Crystals of space group Cmmm: volume per atom and formation energy

For 15 crystals of space group Cmmm, the volume per atom and formation energy were calculated with PBE+U using VASP. The results are given below. Unlike the other columns, the mean atomic mass follows directly from the formula.

| crystal | volume per atom (Å³) | mean atomic mass (u) | formation energy (eV/atom) |
|---|---|---|---|
| Ti3VO6 | 11.2 | 29 | -2.997 |
| Co5AgF12 | 12.5 | 35 | -2.201 |
| CsNi2F7 | 15.7 | 38 | -2.071 |
| Co5HgF12 | 12.9 | 40 | -2.232 |
| Sr2Y2Ni4O11 | 11.7 | 40 | -2.212 |
| TlCo5F12 | 13.2 | 40 | -2.273 |
| NiIrO4 | 10.8 | 52 | -1.192 |
| Ba2ErNi4O8 | 13.8 | 54 | -2.075 |
| La4CoCuO8 | 14.7 | 58 | -3.074 |
| Cs2VW5O18 | 14.5 | 59 | -2.298 |
| Gd4CoCuO8 | 12.7 | 63 | -2.895 |
| GdAl3Pd | 20.4 | 69 | -0.509 |
| GdTbCd8Pd2 | 22.6 | 119 | -0.358 |
| Gd2In16Pd4Pt3 | 22.6 | 127 | -0.478 |
| Eu2In16Pd2Pt5 | 23.0 | 133 | -0.473 |

At 23.0 Å³, the volume per atom of Eu2In16Pd2Pt5 is the largest in the set. That of NiIrO4, 10.8 Å³, is the smallest. Crystals with a larger volume per atom tend to have a higher mean atomic mass. CsNi2F7 and Gd4CoCuO8 run against this tendency: CsNi2F7 has the larger volume per atom (15.7 Å³ against 12.7 Å³), yet its mean atomic mass is lower (38 u against 63 u).